### Crystals that contain scandium: mean nearest-neighbour distance, minimum direct gap and density

We calculate the mean nearest-neighbour distance, minimum direct gap and density of 9 crystals that contain scandium with SCAN, using VASP, and collect the results in the table below. We take the mean atomic mass from the formula, not from the calculations.

| crystal | structure | mean nearest-neighbour distance (Å) | minimum direct gap (eV) | density (g/cm³) | mean atomic mass (u) |
|---|---|---|---|---|---|
| ScF3 | ReO3 type | 2.01 | 7.6 | 2.59 | 25 |
| NaScF4 | R-3m | 2.12 | 6.9 | 3.35 | 24 |
| Sc2O3 | R3m | 2.05 | 4.0 | 3.73 | 28 |
| ScAlO3 | I4/mcm | 1.91 | 3.2 | 4.28 | 24 |
| ScGaN2 | P3m1 | 1.99 | 2.6 | 4.59 | 36 |
| Ba2ScTaO6 | Pmm2 | 2.15 | 2.0 | 7.05 | 60 |
| ScN | rock salt | 2.25 | 1.3 | 4.32 | 29 |
| YScN2 | R-3m | 2.34 | 1.1 | 5.17 | 40 |
| ScGaSb2 | P3m1 | 2.71 | 0.7 | 4.59 | 90 |

Crystals with a larger mean nearest-neighbour distance mostly have a smaller minimum direct gap. Compare NaScF4 with ScGaN2: NaScF4 has the larger mean nearest-neighbour distance, 2.12 Å against 1.99 Å, while its minimum direct gap of 6.9 eV is larger than the 2.6 eV of ScGaN2. The tendency also fails for ScF3 and ScAlO3. ScF3 reaches a larger mean nearest-neighbour distance than ScAlO3, 2.01 Å against 1.91 Å, and still ends up with a larger minimum direct gap: 7.6 eV compared with 3.2 eV. With 2.12 Å and 2.15 Å, NaScF4 and Ba2ScTaO6 hardly differ in mean nearest-neighbour distance. Their minimum direct gaps, 6.9 eV and 2.0 eV, differ clearly.